Calculations with WC in FLEUR MaX-R8.1 supply the maximum atomic spin moments of the 7 crystals of space group P4mm gathered in the following table. Structural relaxation preceded these calculations and was done with PBE. As for the mean atomic mass, it follows from the formula and involves no calculation.

\begin{tabular}{lrr}
\hline
crystal & max. spin moment of an atom (μB) & mean atomic mass (u) \\
\hline
Mn3Co3Ni4 & 1.81 & 58 \\
MnFeCo3Ni3 & 2.97 & 58 \\
Co3Ni4Cu3 & 1.73 & 60 \\
MnFeCo3Pd3 & 3.63 & 76 \\
CoNiCuPt & 1.77 & 94 \\
MnFeCo3Pt3 & 3.41 & 109 \\
Cd3CoAgPt3 & 1.66 & 136 \\
\hline
\end{tabular}

Of the crystals listed, MnFeCo3Pd3 has the largest maximum atomic spin moment, 3.63 μB, and Cd3CoAgPt3 the smallest, 1.66 μB. Judging from this table, the mean atomic mass says little about the maximum atomic spin moment. In the series MnFeCo3Ni3 2.97 μB, MnFeCo3Pd3 3.63 μB, MnFeCo3Pt3 3.41 μB, the maximum atomic spin moment follows no steady direction. Averaged over the 3 crystals that contain iron, the maximum atomic spin moment comes to 3.34 μB, while the others average 1.74 μB.